# Calculated bulk modulus and lattice parameter a of crystals of the Cu3Au type

Below are 7 crystals of the Cu3Au type. Their bulk modulus and lattice parameter a were calculated with PBEsol. The program was VASP. The mean atomic mass comes from the formula alone. No calculation was needed for it.

```
crystal  bulk modulus (GPa)  mean atomic mass (u)   a (Å)
Co3Ag                 189.2                  71.2  3.6318
NaSn3                  44.2                  94.8  4.6778
VMn3                  273.9                  53.9  3.5311
KAg3                   44.5                  90.7  4.3783
GdIn3                  61.3                 125.4  4.5816
MnCo3                 185.7                  57.9  3.4358
Sr3Ag                  16.6                  92.7  5.3395
```

Crystals with a higher bulk modulus mostly have a smaller lattice parameter a. Not every pair follows the trend. For Co3Ag, the bulk modulus is 189.2 GPa and the lattice parameter a is 3.6318 Å. For MnCo3, they are 185.7 GPa and 3.4358 Å. So Co3Ag has the higher bulk modulus but the larger lattice parameter a. No crystal in the table has a lattice parameter a above that of Sr3Ag, which is 5.3395 Å. No crystal has one below that of MnCo3, which is 3.4358 Å.